# Calculated surface energy and mean nearest-neighbour distance across films with (100) faces that contain oxygen

We computed surface energy and mean nearest-neighbour distance with PET-MAD-S 1.6 in UPET 0.3.1 for 16 films with (100) faces that contain oxygen, and the table gives the results.

```
crystal          crystal structure    film  surface energy (J/m²)  mean nearest-neighbour distance (Å)
LaZnSbO(100)                P4/nmm   4.2 Å                  0.681                                2.426
Lu4S5O(100)                     C2  19.6 Å                  0.736                                2.418
Bi2TeO2(100)                I4/mmm   7.9 Å                  0.468                                2.340
Bi2SeO2(100)                I4/mmm   3.9 Å                  0.428                                2.268
KLaTiO4(100)                P4/nmm   9.5 Å                  0.917                                2.105
Sr2TiSnO6(100)                I4/m   8.5 Å                  1.290                                2.039
RbNaLi2O2(100)              Pmn2_1   3.4 Å                  0.500                                2.017
NbWO4(100)                    Cmmm  13.9 Å                  1.828                                1.965
GaInO3(100)                   C2/m  19.1 Å                  0.571                                1.901
TiSnO4(100)                  I-4m2   3.9 Å                  0.785                                1.897
ZrTiO4(100)                  I-4m2   5.9 Å                  0.897                                1.894
MgTa2O6(100)              P4_2/mnm   4.7 Å                  1.248                                1.878
Co3Pd2PtO6(100)               C2/m   6.3 Å                  2.671                                1.831
HfMoO5(100)                 Pmn2_1   5.7 Å                  0.401                                1.824
LaYV2O8(100)                 I-4m2  10.9 Å                  0.551                                1.812
TiWO5(100)                  Pmn2_1   3.8 Å                  0.522                                1.778
```

Of all entries, Co3Pd2PtO6(100) has the highest surface energy, at 2.671 J/m², and HfMoO5(100) the lowest, at 0.401 J/m². For these crystals, the mean nearest-neighbour distance does not follow the surface energy in any consistent way.